Below are calculated values for 16 crystals of space group P-6. The table gives the Debye temperature and volume per atom, computed with PET-OMat-S in UPET.

| crystal | elastic Debye temperature (K) | volume per atom (Å³) |
|---|---|---|
| CaMgGeSe3 | 221 | 26.3 |
| Ba3Sr3V2N6 | 229 | 23.0 |
| Ba3Sr3Zn2N6 | 282 | 21.4 |
| Hf3Ru3BiAsP | 288 | 17.4 |
| Ca3Ag3As2P | 314 | 21.3 |
| Mg5Co9As7 | 348 | 14.1 |
| Hf3Co3Si2Ge | 389 | 14.7 |
| Ti6FeTeS | 403 | 16.0 |
| HfWN2 | 481 | 11.8 |
| HfCrN2 | 488 | 10.7 |
| Ti2Co2SiGe | 503 | 13.4 |
| HfMoN2 | 517 | 11.6 |
| V3Al3N8 | 537 | 12.6 |
| ZrTa2Nb2WN6 | 560 | 11.8 |
| TiTa2Nb2WN6 | 567 | 11.3 |
| TaNbN2 | 579 | 11.7 |

The volume per atom is largest for CaMgGeSe3 (26.3 Å³) and smallest for HfCrN2 (10.7 Å³). In general, a higher Debye temperature goes with a smaller volume per atom. ZrTa2Nb2WN6 and HfCrN2 go against this. ZrTa2Nb2WN6 has a higher Debye temperature (560 K against 488 K), yet its volume per atom is larger (11.8 Å³ against 10.7 Å³). Ti6FeTeS and Mg5Co9As7 form one more exception. The Debye temperature is higher for Ti6FeTeS (403 K) than for Mg5Co9As7 (348 K). The volume per atom, however, is larger for Ti6FeTeS. It is 16.0 Å³, compared with 14.1 Å³ for Mg5Co9As7. Of the crystals in the table, 3 contain niobium. They average 11.6 Å³ in volume per atom. The remaining crystals average 16.5 Å³.